Here are the calculated effective hole mass, formation energy and effective electron mass of 9 crystals that contain hafnium. Method: rev-vdW-DF2, run in CP2K 2026.2.

```
crystal             hole mass (mₑ)  formation energy (eV/atom)  electron mass (mₑ)
Hf4TeSe6S (P3m1)               0.2                       -1.37                 0.5
HfSe2 (CdI2 type)              0.3                       -1.39                 0.4
Hf4Se7S (P3m1)                 0.3                       -1.44                 0.5
Hf3Se5S (P31m)                 0.3                       -1.48                 0.5
HfGe5N8 (R-3m)                 0.3                       -0.30                 0.1
Hf3SeS5 (P31m)                 0.6                       -1.74                 0.5
Zr4Hf3SnS16 (C2/m)             0.6                       -1.61                 0.5
ZrHf2S6 (P-3m1)                0.6                       -1.81                 0.6
Hf2GeN4 (R3m)                  0.9                       -1.27                 0.2
```

Where the formation energy is higher, the effective electron mass is usually smaller. Hf4TeSe6S and HfSe2 break the trend. With -1.37 eV/atom, the formation energy of Hf4TeSe6S is higher than the -1.39 eV/atom of HfSe2. The effective electron mass of Hf4TeSe6S is larger, though: 0.5 mₑ against 0.4 mₑ. Across the table, the formation energy ranges from -1.81 eV/atom for ZrHf2S6 to -0.30 eV/atom for HfGe5N8. For the 6 crystals that contain sulfur, the formation energy averages -1.57 eV/atom. The remaining crystals average -0.99 eV/atom.